Crystals that contain platinum and their calculated maximum zone-centre phonon frequency without LO shift, minimum optical phonon frequency and Fermi velocity

Calculated values of maximum zone-centre phonon frequency without LO shift, minimum optical phonon frequency and Fermi velocity are given below for 13 crystals that contain platinum. All were obtained with r2SCAN using VASP.

```
crystal     structure  max. phonon at Γ, no LO shift (cm⁻¹)  min. optical phonon at Γ (cm⁻¹)  mean Fermi velocity (×10⁵ m/s)
Al2Pt    antifluorite                                298.39                            239.5                            10.4
PtRhSi   half-Heusler                                357.16                            213.4                             9.3
GaFe2Pt         F-43m                                224.62                            170.9                             4.8
Al2Pt          P4/mmm                                335.80                            144.0                             8.4
Cu3Pt      Cu3Au type                                236.53                            141.7                             6.0
CuPtSb   half-Heusler                                174.75                            134.2                             9.3
Co3Pt      Cu3Au type                                223.44                            127.3                             4.1
YPt3       Cu3Au type                                197.30                            118.4                             4.2
NbPtRu2       Heusler                                147.39                             98.4                             3.2
CuAgPt2        P4/mmm                                205.18                             91.2                             4.7
HfPt             Cmcm                                156.99                             89.8                             4.5
Pt2Mo          I4/mmm                                169.58                             72.9                             2.4
PdPt2           P-3m1                                191.29                             67.0                             3.6
```

Crystals with a higher minimum optical phonon frequency tend to have a higher Fermi velocity as well. This tendency is not followed by GaFe2Pt and CuPtSb. Although GaFe2Pt has the higher minimum optical phonon frequency (170.9 cm⁻¹ against 134.2 cm⁻¹), its Fermi velocity is lower (4.8 ×10⁵ m/s against 9.3 ×10⁵ m/s).

Co3Pt and CuAgPt2 also depart from the tendency. Although a higher minimum optical phonon frequency is found for Co3Pt (127.3 cm⁻¹ against 91.2 cm⁻¹), its Fermi velocity is lower, with 4.1 ×10⁵ m/s against 4.7 ×10⁵ m/s for CuAgPt2. The Fermi velocity ranges from 2.4 ×10⁵ m/s for Pt2Mo to 10.4 ×10⁵ m/s for Al2Pt (antifluorite).